**Table of density and volume per atom for crystals that contain cadmium**

We consider 8 crystals that contain cadmium. Their density and volume per atom were calculated with VASP 6.6.1 at the PBE level and are listed below. Of the quantities listed, only the mean atomic mass is obtained from the formula rather than from the calculations.

<table>
<tr><th>crystal</th><th>mean atomic mass (u)</th><th>density (g/cm³)</th><th>volume per atom (Å³)</th></tr>
<tr><td>CdCo4PbB4 (Cmmm)</td><td>59.86</td><td>8.854</td><td>11.23</td></tr>
<tr><td>ZnCd (WC type)</td><td>88.89</td><td>7.652</td><td>19.29</td></tr>
<tr><td>CdSnO3 (Cm)</td><td>55.82</td><td>6.976</td><td>13.29</td></tr>
<tr><td>CdPbF4 (R-3m)</td><td>65.93</td><td>6.933</td><td>15.79</td></tr>
<tr><td>Cd2SnTe2Se (Imm2)</td><td>112.95</td><td>6.633</td><td>28.28</td></tr>
<tr><td>V2CdO6 (Fm-3m)</td><td>34.48</td><td>4.934</td><td>11.60</td></tr>
<tr><td>Sc2CdTe4 (I-4)</td><td>101.82</td><td>4.440</td><td>38.08</td></tr>
<tr><td>Mg3Zn2CdO6 (P3m1)</td><td>34.34</td><td>4.386</td><td>13.00</td></tr>
</table>

Sc2CdTe4 shows the largest volume per atom in the table (38.08 Å³), while the smallest belongs to CdCo4PbB4 (11.23 Å³). On the whole, the crystals with the higher mean atomic mass are also those with the larger volume per atom. Not every pair follows this pattern. For CdCo4PbB4 the mean atomic mass is 59.86 u and for Mg3Zn2CdO6 it is 34.34 u, so CdCo4PbB4 has the higher mean atomic mass, yet the volume per atom of CdCo4PbB4, 11.23 Å³, is smaller than the 13.00 Å³ of Mg3Zn2CdO6. Separating the 3 crystals that contain oxygen from the others gives mean volumes per atom of 12.63 Å³ and 22.53 Å³, respectively.